Table of volume per atom and maximum zone-centre phonon frequency without LO shift for crystals of space group Amm2

This table collects calculated volume per atom and maximum zone-centre phonon frequency without LO shift for 9 crystals of space group Amm2. The method throughout is r2SCAN, and the program is the unnamed code.

```
crystal	volume per atom (Å³)	max. phonon at Γ, no LO shift (cm⁻¹)
In4Sb3As	33.51	193.9
AlGa2InSb4	30.55	312.9
Ga4As3P	22.09	344.7
Al2In2AsP3	23.57	410.3
Al12CuRu	15.52	437.5
Mg2ZnCdO4	13.43	603.9
KNbO3	13.02	606.2
Ti3SiN2	13.64	675.2
KLaRu2O6	12.22	829.8
```

The maximum zone-centre phonon frequency without LO shift and the volume per atom tend to run in opposite directions here. Where the maximum zone-centre phonon frequency without LO shift is higher, the volume per atom is mostly smaller. Compare Al2In2AsP3 with Ga4As3P: the maximum zone-centre phonon frequency without LO shift of Al2In2AsP3 is higher (410.3 cm⁻¹ against 344.7 cm⁻¹), while its volume per atom is larger (23.57 Å³ against 22.09 Å³). This runs against the tendency. Averaged over the 3 crystals that contain indium, the volume per atom is 29.21 Å³, compared with 14.99 Å³ for the rest.